Table of electron affinity, minimum direct gap and ionisation energy: films with (11-20) faces that contain arsenic

I used GPAW with r2SCAN to calculate the electron affinity, minimum direct gap and ionisation energy of the 20 films with (11-20) faces that contain arsenic in this table. The geometries come from an earlier relaxation with PBEsol.

| crystal | crystal structure | film | electron affinity (eV) | minimum direct gap (eV) | ionisation energy (eV) |
|---|---|---|---|---|---|
| In2SbAs(11-20) | R3m | 4.5 Å | 3.587 | 1.795 | 5.1 |
| AlGa2SbAs2(11-20) | P3m1 | 4.1 Å | 3.643 | 2.001 | 5.5 |
| GaAs(11-20) | wurtzite | 4.0 Å | 3.705 | 2.051 | 5.8 |
| GaInAsP(11-20) | P3m1 | 8.1 Å | 3.721 | 1.841 | 5.5 |
| Al2AsP(11-20) | P3m1 | 11.8 Å | 3.827 | 1.956 | 5.8 |
| GaIn2As3(11-20) | P3m1 | 8.4 Å | 3.871 | 1.309 | 5.2 |
| Ga2InAs2P(11-20) | P3m1 | 8.1 Å | 3.923 | 1.700 | 5.3 |
| Ga3SbAs2(11-20) | P3m1 | 8.2 Å | 3.946 | 1.395 | 5.0 |
| Al2Ga4Sb3As3(11-20) | – | 8 Å, Sb at the surface | 4.007 | 1.240 | 4.7 |
| Ga2AsP(11-20) | R3m | 7.8 Å | 4.048 | 1.963 | 5.4 |
| AlGa2As3(11-20) | – | 8 Å, As at the surface | 4.053 | 1.732 | 5.4 |
| Ga3AsP2(11-20) | P3m1 | 7.8 Å | 4.086 | 1.815 | 5.5 |
| Al2GaAs2P(11-20) | P3m1 | 7.9 Å | 4.187 | 1.715 | 5.6 |
| Al3As2P(11-20) | P3m1 | 7.9 Å | 4.276 | 1.704 | 5.8 |
| AlTlAsP(11-20) | P3m1 | 10.3 Å | 4.284 | 1.029 | 5.1 |
| AlGaAsN(11-20) | P3m1 | 7.1 Å | 4.350 | 0.828 | 5.2 |
| GaInAsN(11-20) | P3m1 | 7.5 Å | 4.407 | 0.877 | 5.3 |
| Al3AsP2(11-20) | P3m1 | 9.8 Å | 4.636 | 1.339 | 5.8 |
| BeGeAs2(11-20) | R3m | 7.6 Å | 4.787 | 0.856 | 5.2 |
| GaAlAs2(11-20) | R3m | 6.0 Å | 4.935 | 0.668 | 5.4 |

Of all entries, GaAs(11-20) comes out with the largest minimum direct gap (2.051 eV). The smallest minimum direct gap is that of GaAlAs2(11-20), at 0.668 eV. Sorting by electron affinity roughly reverses the order by minimum direct gap, since larger electron affinities tend to come with smaller minimum direct gaps. Ga3AsP2(11-20) and GaIn2As3(11-20) go against this. Ga3AsP2(11-20) has the larger electron affinity of the two, 4.086 eV compared with 3.871 eV, but its minimum direct gap, 1.815 eV, is larger than the 1.309 eV of GaIn2As3(11-20). Similar electron affinity does not mean similar minimum direct gap here: Al2AsP(11-20) (3.827 eV, 1.956 eV) and GaIn2As3(11-20) (3.871 eV, 1.309 eV).